## Effective hole mass and effective electron mass of crystals that contain phosphorus

For 14 crystals that contain phosphorus we compute the effective hole mass and effective electron mass with r2SCAN, using VASP 6.6.1, and collect the results in the table below. The crystal structures used here come from an earlier relaxation with PBEsol. The calculations do not produce the mean atomic mass. We obtain it from the formula.

```
crystal	structure	hole mass (mₑ)	mean atomic mass (u)	electron mass (mₑ)
Ca4SbPO	Cmcm	0.3	47.0	0.277
NaLaMg4P4	P2/m	0.4	38.3	0.466
GaIn3P4	R3m	0.2	67.3	0.106
Ca2MgP2H4O10	P-1	3.0	17.4	0.480
AlP	wurtzite	0.5	29.0	0.319
AlIn2AsP2	Cm	0.2	65.6	0.108
Al4As3P	R3m	0.3	45.5	0.320
Ga3In2As3P2	Imm2	0.1	72.6	0.062
AlGa4As3P2	R3m	0.2	59.3	0.123
In2TlP3	P3m1	0.1	87.8	0.027
Al4SbAs2P	R3m	0.3	51.3	0.335
AlGa2In2As3P2	Cm	0.2	68.3	0.083
Al3InAs2P2	R3m	0.3	50.9	0.337
SiGeP2O	Cc	0.7	35.7	0.400
```

On the whole, the effective electron mass grows with the effective hole mass, although the trend admits exceptions. AlP and Al3InAs2P2 depart from the trend. With an effective hole mass of 0.5 mₑ, AlP exceeds Al3InAs2P2 (0.3 mₑ), yet the effective electron mass of AlP, 0.319 mₑ, is smaller than that of Al3InAs2P2, 0.337 mₑ. A mean effective electron mass of 0.121 mₑ characterizes the 6 crystals that contain indium, compared with 0.340 mₑ for the others. Among these crystals, Ca2MgP2H4O10 has the largest effective electron mass, 0.480 mₑ, and In2TlP3 the smallest, 0.027 mₑ.